# Table of mean nearest-neighbour distance and net spin moment per atom for crystals that contain zirconium

Each of the 8 crystals that contain zirconium in the table was calculated with PBEsol in VASP, and the columns give the mean nearest-neighbour distance and net spin moment per atom that came out.

```
crystal     structure  mean nearest-neighbour distance (Å)  net moment per atom (μB)
ZrTiMo2O8        C222                               1.9693                     0.283
Zr2TiNbO8        Pmmm                               2.0274                     0.033
Zr3MoO8          C222                               2.0416                     0.166
Zr2VCN2          I4mm                               2.1302                     0.073
ZrTiTa2Co8       P3m1                               2.4630                     0.252
ZrFe2Sn2       I4/mmm                               2.6572                     1.014
Zr2FePd3         R-3m                               2.6789                     0.258
ZrTl2NiTe4      I-42m                               2.7486                     0.165
```

In this table the net spin moment per atom and the mean nearest-neighbour distance show no clear relation to each other. A similar net spin moment per atom does not mean a similar mean nearest-neighbour distance. Zr3MoO8 and ZrTl2NiTe4 have 0.166 μB and 0.165 μB for the net spin moment per atom, but 2.0416 Å and 2.7486 Å for the mean nearest-neighbour distance.